Given: the volume per atom and density of 12 crystals of space group I4/mmm, as calculated with PBE in the unnamed plane-wave code. The formula alone fixes the mean atomic mass, so it is not a result of the calculations.

| crystal | mean atomic mass (u) | volume per atom (Å³) | density (g/cm³) |
|---|---|---|---|
| Zn2Pt | 108.61 | 14.8 | 12.2 |
| Pd2Ru | 104.64 | 14.9 | 11.6 |
| Y2Te | 101.80 | 29.0 | 5.8 |
| Sr3Rh | 91.44 | 32.9 | 4.6 |
| ZnMo2 | 85.76 | 15.3 | 9.3 |
| LaGdO2 | 82.04 | 23.8 | 5.7 |
| TiMo2Ge6 | 75.06 | 15.6 | 8.0 |
| MoSi3 | 45.05 | 13.8 | 5.4 |
| Li2ZrP2 | 33.41 | 14.8 | 3.7 |
| KF | 29.05 | 19.9 | 2.4 |
| Sc2AlN2 | 28.98 | 12.5 | 3.8 |
| Li2Sc | 19.61 | 20.4 | 1.6 |

At 32.9 Å³, the volume per atom of Sr3Rh is the largest. At 12.5 Å³, that of Sc2AlN2 is the smallest. Here the mean atomic mass does not follow the volume per atom in any clear pattern. Densities from PBE are usually slightly too low, since its volumes are usually slightly larger than measured.